**Calculated band gaps for crystals that contain sulfur**

The numbers below are calculated, not measured: band gaps for 8 crystals that contain sulfur, obtained with G0W0@LDA in ABINIT. The crystal structures were relaxed beforehand with r2SCAN+D3(BJ), not with the method used for these values. Keep in mind that the mean atomic mass comes from the formula, not from the calculations.

```
crystal           band gap (eV)  mean atomic mass (u)
HfSnSe3S (P3m1)           0.713                  94.4
Mo2TeS3 (P3m1)            0.771                  69.3
MoS2 (P6_3/mmc)           1.235                  53.4
WMoS4 (P-6m2)             1.359                  68.0
WS2 (P6_3/mmc)            1.364                  82.7
WSeS (P6_3mc)             1.411                  98.3
HfS2 (CdI2 type)          2.076                  80.9
SnS2 (CdI2 type)          2.393                  60.9
```

In this set, SnS2 has the largest band gap, 2.393 eV, and HfSnSe3S the smallest, 0.713 eV. Band gap and mean atomic mass don't seem to be connected in any obvious way here.